### Calculated bulk modulus and shear modulus of crystals that contain lead

Below are 17 crystals that contain lead with their bulk modulus and shear modulus. The values come from MACE-MPA-0 calculations in MACE 0.3.16.

| crystal | structure | bulk modulus (GPa) | shear modulus (GPa) |
|---|---|---|---|
| Pb4Te2SeS | P4/mmm | 40.1 | 20.5 |
| ZnAu2Sn2Pb | R3m | 50.3 | 9.3 |
| Ge2SnPb | P-4m2 | 36.4 | 14.8 |
| ThPbI2Br4 | Cc | 10.7 | 5.6 |
| BaHf2PbO6 | Pmm2 | 152.8 | 79.1 |
| Ba4SnPbO8 | P2/m | 78.7 | 33.9 |
| Sn4Pb2Se3S3 | P2/m | 49.9 | 21.1 |
| Hg2GePbO6 | R-3 | 142.1 | 57.6 |
| ZnPbTe2 | R-3m | 45.4 | 10.5 |
| Ce2CdPt2Pb | Cm | 63.6 | 22.2 |
| PbTiO3 | cubic perovskite | 176.1 | 89.1 |
| CdPtPb | half-Heusler | 55.3 | 13.7 |
| Cd3PbS4 | Pm-3m | 61.9 | 29.0 |
| SrSnPb | P6_3/mmc | 30.5 | 11.5 |
| Zn3Ni3Pb2 | Pmm2 | 57.5 | 9.8 |
| SnPb4Te3S2 | R-3m | 41.6 | 21.2 |
| YPb3 | Cu3Au type | 48.2 | 12.4 |

Where the bulk modulus is higher, the shear modulus is mostly higher too. Compare ZnAu2Sn2Pb with Ge2SnPb: the bulk modulus is 50.3 GPa and 36.4 GPa respectively, so ZnAu2Sn2Pb has the higher bulk modulus, yet its shear modulus is lower (9.3 GPa against 14.8 GPa).

Zn3Ni3Pb2 and Pb4Te2SeS are a further exception. Zn3Ni3Pb2 has the higher bulk modulus (57.5 GPa against 40.1 GPa), yet its shear modulus of 9.8 GPa is lower than that of Pb4Te2SeS, which is 20.5 GPa. The mean bulk modulus is 137.4 GPa over the 4 crystals that contain oxygen and 45.5 GPa over the remainder. The highest bulk modulus belongs to PbTiO3 (176.1 GPa) and the lowest to ThPbI2Br4 (10.7 GPa).

Whether each of these crystals can be made is not something such calculations reveal, and some are known only on paper.